LDA calculations in Quantum ESPRESSO 7.5 gave the outward shift of the neighbours, maximum shift of a host atom and maximum gap near the Fermi level listed here for 7 point defects in crystals that contain sulfur.

| crystal | crystal structure | defect | mean outward shift of neighbours (Å) | max. shift of a host atom (Å) | max. gap near the Fermi level (eV) |
|---|---|---|---|---|---|
| Cd2SeS | Pmn2_1 | S-on-Se antisite, cell of 32 atoms | -0.088 | 0.09 | 0.622 |
| Al2CdS4 | spinel | S vacancy, cell of 27 atoms | -0.216 | 1.15 | 1.334 |
| Cd6TeSe2S3 | Cm | S vacancy (site 1 of 3), cell of 35 atoms | -0.182 | 0.79 | 0.828 |
| KNa5S6 | Amm2 | Na-on-S antisite (site 1 of 2), cell of 36 atoms | -1.534 | 1.53 | 0.467 |
| ZnS | zinc blende | S vacancy, cell of 31 atoms | -0.349 | 0.35 | 2.350 |
| Zn4SeS3 | P3m1 | Zn vacancy (site 1 of 4), cell of 31 atoms | -0.068 | 0.12 | 1.848 |
| ZnCd3S4 | Cm | Cd-on-Zn antisite, cell of 32 atoms | 0.165 | 0.17 | 1.052 |

The maximum gap near the Fermi level ranged from 0.467 eV for the Na-on-S antisite in KNa5S6 to 2.350 eV for the S vacancy in ZnS. No clear relation between maximum shift of a host atom and maximum gap near the Fermi level was found in this table. The 3 crystals that contain zinc had a mean maximum gap near the Fermi level of 1.750 eV, the others one of 0.813 eV.